**Results for point defects in crystals that contain hydrogen: distance to the site's neighbours and change in volume per atom**

We calculate distance to the site's neighbours and change in volume per atom for 12 point defects in crystals that contain hydrogen with PET-OMat-S, running UPET 0.3.1, and list the results below.

```
crystal      crystal structure                      defect  mean distance to neighbours (Å)  change in volume (%)
AlH3                      Pnnm                    8.33% Ge                            1.707                  1.07
CdSiH6                     R-3  Ga-doped, cell of 32 atoms                            1.745                  1.86
ZrTiH2                    Pmmm  Mn-doped, cell of 32 atoms                            1.810                 -0.94
ZnGeH6                     R-3  Sb-doped, cell of 32 atoms                            1.918                 10.92
CrH2                  fluorite  Hf-doped, cell of 24 atoms                            2.009                  5.25
ScTiH4                    R-3m  Zr-doped, cell of 24 atoms                            2.051                  3.34
CaLiIrH6                 F-43m  Zn-doped, cell of 36 atoms                            2.483                  1.84
Na2H6SeSO10                 P1  Pb-doped, cell of 40 atoms                            2.636                  1.86
La2H5                 I4_1/amd                       10% F                            2.653                  0.75
RbKH2                     R-3m  Ba-doped, cell of 28 atoms                            2.756                  1.37
KCuH3                   I4/mcm  Ba-doped, cell of 40 atoms                            2.769                  0.70
Cs4HI2F                   Cmmm  Cl-doped, cell of 32 atoms                            3.320                  2.26
```

The distance to the site's neighbours does not follow the change in volume per atom in any clear way here. Ga-doped CdSiH6 and Zn-doped CaLiIrH6 have nearly the same change in volume per atom (1.86 % and 1.84 %), but their distance to the site's neighbours differs clearly: 1.745 Å against 2.483 Å. The change in volume per atom spans from -0.94 % for Mn-doped ZrTiH2 to 10.92 % for Sb-doped ZnGeH6.